### Formation energy and minimum direct gap for a set of crystals that contain hafnium

For 19 crystals that contain hafnium, the formation energy and minimum direct gap given here were calculated with PBE, using the unnamed code.

| crystal | formation energy (eV/atom) | minimum direct gap (eV) |
|---|---|---|
| KLaHf2O6 (Pmm2) | -3.2257 | 3.792 |
| ZrHfSi2O8 (C222) | -2.8381 | 3.618 |
| Sr2ZrHfO6 (I4/m) | -3.3014 | 3.929 |
| Sr3HfTi2O9 (P4/mmm) | -3.1726 | 2.048 |
| MgHfSi2O7 (C2) | -2.9699 | 4.856 |
| HfSi7C8 (R3m) | -0.1822 | 1.135 |
| HfSiC2 (P6_3mc) | -0.0771 | 1.059 |
| Hf2SnPbO6 (Amm2) | -2.4800 | 2.514 |
| Mg2HfSnO6 (R3) | -2.5880 | 3.745 |
| HfSi6C7 (R3m) | -0.1763 | 1.285 |
| Hf2Sn3O10 (Cmmm) | -2.3284 | 2.200 |
| HfGeO3 (cubic perovskite) | -2.0891 | 1.847 |
| Sr2HfPbO6 (P4/mmm) | -2.4252 | 1.002 |
| ZrHfSiGeO8 (Cm) | -2.6805 | 3.812 |
| HfSn3O8 (Pm) | -1.8845 | 2.291 |
| Sr2ZrHfO6 (Amm2) | -3.2680 | 3.892 |
| ZrHfO4 (P2_1) | -3.4407 | 3.800 |
| HfGaN2F (P-6m2) | -1.1220 | 1.538 |
| Hf3TiS8 (Pmm2) | -1.4023 | 1.117 |

In general, the formation energy tends to be lower where the minimum direct gap is larger, though not in every case. HfGaN2F goes against this trend. Its minimum direct gap is larger than that of Sr2HfPbO6, 1.538 eV against 1.002 eV. Yet its formation energy is higher, -1.1220 eV/atom against -2.4252 eV/atom. At -0.0771 eV/atom, the formation energy of HfSiC2 is the highest listed here. The lowest value, -3.4407 eV/atom, is that of ZrHfO4. Averaged over the 3 crystals that contain carbon, the formation energy is -0.1452 eV/atom, compared with -2.5760 eV/atom for the rest.